For 12 crystals that contain arsenic the calculated density and mean nearest-neighbour distance are given below. The calculations used PET-MAD-S 1.6 and were run in UPET.

```
crystal             density (g/cm³)  mean nearest-neighbour distance (Å)
NaSrAs (P-62m)                 3.80                                 3.08
Ba2CdAs2 (Cmc2_1)              5.44                                 2.96
Ba2LiPtAs2 (P-6m2)             6.60                                 2.86
Zn2AsI (P-6m2)                 6.11                                 2.71
Sn3As4 (Fd-3m)                 5.77                                 2.70
LuWAs3 (R-3c)                  9.27                                 2.57
TiTl2As2S6 (P-3)               4.85                                 2.44
Al3InAsP3 (Pmm2)               3.38                                 2.41
Ga2AsP (F-43m)                 4.74                                 2.39
Al5GaAs3P2N (Cm)               3.53                                 2.24
AlIn3As2N2 (Cmm2)              5.76                                 2.19
Ga3In2As3N2 (C2)               5.94                                 2.16
```

The mean nearest-neighbour distance is largest for NaSrAs, with 3.08 Å, and smallest for Ga3In2As3N2, with 2.16 Å. Density and mean nearest-neighbour distance do not appear to be connected in any clear way here.